# Density, bulk modulus, transverse speed of sound and Poisson's ratio across crystals of space group Pm that contain phosphorus

The table below covers 10 crystals of space group Pm that contain phosphorus. The density, bulk modulus, transverse speed of sound and Poisson's ratio in it were calculated with SevenNet-0, using SevenNet 0.13.0.

| crystal | density (g/cm³) | bulk modulus (GPa) | transverse speed of sound (km/s) | Poisson's ratio |
|---|---|---|---|---|
| In4Sb2AsP | 5.21 | 38 | 1.5 | 0.3592 |
| In8Sb3As2P3 | 5.14 | 41 | 1.6 | 0.3481 |
| In8As5P3 | 5.10 | 47 | 2.0 | 0.3112 |
| Al2Ga2Sb3P | 4.45 | 50 | 2.0 | 0.3329 |
| Ga6Sb2AsP3 | 4.83 | 56 | 2.2 | 0.3249 |
| Al3GaSbAs2P | 3.90 | 65 | 2.7 | 0.3141 |
| Al2Ga2SbP3 | 3.76 | 72 | 2.8 | 0.3206 |
| Al3GaAs2P2 | 3.39 | 78 | 3.2 | 0.3058 |
| B6Sb2AsP3 | 4.62 | 127 | 3.3 | 0.3284 |
| TaNbAsP | 9.27 | 171 | 2.6 | 0.3400 |

Among these crystals, In4Sb2AsP has the highest Poisson's ratio, 0.3592, while Al3GaAs2P2 has the lowest, 0.3058. A crystal with a higher Poisson's ratio here usually also has a higher density, though it isn't a strict rule. Against the trend, Al2Ga2Sb3P has a higher Poisson's ratio than In8As5P3, 0.3329 against 0.3112, and a density that is lower, 4.45 g/cm³ against 5.10 g/cm³. For the Poisson's ratio, the 5 crystals that contain gallium give a mean of 0.3197, and all the others a mean of 0.3374.